Collected below are 11 point defects in crystals that contain sulfur and their gap between filled and empty levels and maximum atomic spin moment, each value the result of a PBE calculation in Quantum ESPRESSO 7.5. The structures themselves come from an earlier relaxation with PBEsol.

\begin{tabular}{lrrrr}
\hline
crystal & crystal structure & defect & gap between filled and empty levels (eV) & max. spin moment of an atom (μB) \\
\hline
NaS & Cmcm & 25\% Ca, +1.5\% biaxial strain in the (11-20) plane & 0.00 & 0.337 \\
CdHgS2 & Cm & 25\% Mn, +0.8\% biaxial strain in the (10-10) plane & 0.00 & 4.046 \\
Cd2SeS & P-4m2 & Cd vacancy (next to 4 Se), cell of 23 atoms & 0.00 & 0.003 \\
SiGeS4 & I-4 & As-doped, cell of 30 atoms & 0.62 & 0.303 \\
CsCSN & Pnma & 25\% B & 0.02 & 0.247 \\
CaSO4 & Cmcm & 25\% Y & 0.00 & 0.329 \\
CdSbS2Br & C2/m & Sb vacancy, cell of 29 atoms & 0.00 & 0.075 \\
BaCSNCl & P2\_1/m & 12.5\% As & 0.83 & 0.201 \\
MnS & R-3m & Se-doped, cell of 28 atoms & 0.48 & 3.965 \\
MgSO4 & Pnma & 6.25\% N & 1.04 & 0.435 \\
In2S3 & Cc & 25\% Mg & 0.37 & 0.362 \\
\hline
\end{tabular}

Looking at maximum atomic spin moment alone, CdHgS2 with 25% Mn leads with 4.046 μB, and the Cd vacancy in Cd2SeS trails with 0.003 μB. No clear pattern links maximum atomic spin moment and gap between filled and empty levels among these crystals.